Using VASP with r2SCAN, the effective electron mass and minimum direct gap of 14 crystals that contain zirconium were calculated, and they are listed in the following table. All structures used here had first been relaxed with LDA. The mean atomic mass in the table is not a calculated result but follows directly from the formula.

| crystal | electron mass (mₑ) | minimum direct gap (eV) | mean atomic mass (u) |
|---|---|---|---|
| Zr3HfO8 (C222) | 0.63 | 4.7 | 48.35 |
| Ca2ZrSnO6 (P4/mmm) | 0.38 | 4.6 | 38.61 |
| Ba2ZrSnO6 (P4/mmm) | 0.40 | 4.6 | 58.06 |
| BaZr2PbO6 (Cm) | 0.64 | 4.4 | 62.30 |
| ZrGeO4 (I-4m2) | 0.60 | 4.3 | 37.98 |
| BaZr2PbO6 (Pmm2) | 0.68 | 4.2 | 62.30 |
| BaSrZr2O6 (P4/mmm) | 0.49 | 4.1 | 50.34 |
| BaZr2PbO6 (Cmmm) | 0.61 | 3.8 | 62.30 |
| Sr2ZrSnS2O4 (I4/m) | 0.39 | 3.5 | 51.33 |
| ZrSnPb2O6 (R3m) | 0.35 | 3.5 | 72.03 |
| ZrSnPb2O6 (P4mm) | 0.34 | 3.1 | 72.03 |
| ZrGe2SnO6 (P4/mmm) | 0.31 | 2.0 | 45.12 |
| ZrGeO4 (Pmmn) | 0.31 | 1.9 | 37.98 |
| Mg2ZrSnO6 (P4/mmm) | 0.31 | 1.7 | 35.45 |

Among these crystals, the minimum direct gap is largest for Zr3HfO8 (4.7 eV) and smallest for Mg2ZrSnO6 (1.7 eV). As a tendency, the effective electron mass increases with the minimum direct gap, so crystals with a larger minimum direct gap mostly show a larger effective electron mass. Compared with BaZr2PbO6 (Cmmm), Ca2ZrSnO6 has a larger minimum direct gap (4.6 eV against 3.8 eV) but a smaller effective electron mass (0.38 mₑ against 0.61 mₑ), which runs against the trend.